Results for crystals that contain sulfur: Debye temperature, mean nearest-neighbour distance, bulk modulus and Young's modulus

The table lists Debye temperature, mean nearest-neighbour distance, bulk modulus and Young's modulus for 11 crystals that contain sulfur, calculated with PET-MAD-S 1.6+D3(BJ) in UPET.

| crystal | elastic Debye temperature (K) | mean nearest-neighbour distance (Å) | bulk modulus (GPa) | Young's modulus (GPa) |
|---|---|---|---|---|
| Ga2CdS4 (spinel) | 301 | 2.464 | 85.35 | 72.80 |
| ZnAlBS4 (I-4) | 433 | 2.034 | 68.49 | 90.68 |
| Cd6Te4SeS (C222) | 161 | 2.700 | 44.03 | 35.75 |
| Zn2CdHgS4 (R3m) | 231 | 2.391 | 66.55 | 54.67 |
| Ba7SrZn4S12 (Pm) | 282 | 2.605 | 47.41 | 71.88 |
| Cd6SeS5 (P3m1) | 192 | 2.540 | 60.31 | 39.04 |
| Mg3Se2S (P3m1) | 285 | 2.499 | 51.53 | 48.67 |
| BeCdSeS (P3m1) | 282 | 2.287 | 64.02 | 66.67 |
| ZnBeGaCuS4 (I-4) | 408 | 2.179 | 85.66 | 105.06 |
| MgS (rock salt) | 592 | 2.588 | 85.28 | 142.49 |
| Na8Se3S (Pm-3m) | 293 | 2.846 | 26.77 | 42.21 |

Crystals with a higher bulk modulus tend to have a smaller mean nearest-neighbour distance, though not in every case. The tendency does not hold for MgS and BeCdSeS. Although the bulk modulus of MgS is higher (85.28 GPa compared with 64.02 GPa), its mean nearest-neighbour distance of 2.588 Å is larger than the 2.287 Å of BeCdSeS.

The same kind of deviation appears for Ga2CdS4 and ZnAlBS4. With 85.35 GPa, Ga2CdS4 has the higher bulk modulus of the two (against 68.49 GPa for ZnAlBS4), and yet its mean nearest-neighbour distance of 2.464 Å is larger than the value of 2.034 Å for ZnAlBS4. Of all the entries, Na8Se3S reaches the largest mean nearest-neighbour distance and ZnAlBS4 the smallest, with 2.846 Å and 2.034 Å respectively.